A table of band gap, surface energy and ionisation energy for films with (001) faces

The following table gives calculated values for the band gap, surface energy and ionisation energy of 12 films with (001) faces. The calculations were carried out in GPAW with r2SCAN.

```
crystal         crystal structure    film  band gap (eV)  surface energy (J/m²)  ionisation energy (eV)
Pb3Se2S(001)                 Immm  12.8 Å          1.193                   0.32                   4.844
GaAs(001)                    Pa-3   7.1 Å          1.597                   0.30                   5.521
InAs(001)                    Pa-3   3.8 Å          1.969                   0.32                   5.542
InI(001)                     Cmcm   9.3 Å          2.071                   0.14                   5.443
InCl(001)                    Cmcm   6.8 Å          2.292                   0.16                   5.392
MgInBr3(001)                 Pnma  22.7 Å          2.300                   0.07                   5.896
Na4ZnCdS4(001)               I222  21.8 Å          2.686                   0.34                   5.045
TiO2(001)                    Pnma  18.1 Å          3.050                   0.86                   6.891
YVO4(001)                  I4_1/a  11.1 Å          3.093                   0.85                   7.585
SiO2(001)                P4_12_12   5.3 Å          4.138                   2.18                   8.256
CsBaI3(001)                  Pnma  10.1 Å          4.159                   0.15                   5.785
CaCl2(001)                   Pnnm   8.2 Å          5.892                   0.42                   7.469
```

There is a general tendency for the band gap to be larger where the ionisation energy is higher. The trend does not hold for InAs(001) and Na4ZnCdS4(001). Although the ionisation energy of InAs(001) is higher (5.542 eV compared with 5.045 eV), its band gap of 1.969 eV is smaller than the 2.686 eV of Na4ZnCdS4(001). Compare YVO4(001) with CaCl2(001). With an ionisation energy of 7.585 eV and 7.469 eV respectively, they are very close in this respect, whereas the band gap is 3.093 eV for YVO4(001) and 5.892 eV for CaCl2(001). Among these crystals, the ionisation energy is highest for SiO2(001) and lowest for Pb3Se2S(001), with values of 8.256 eV and 4.844 eV respectively. It is useful to divide the table into two groups. For the 3 crystals that contain oxygen, the mean ionisation energy is 7.577 eV. For the other crystals it is 5.660 eV.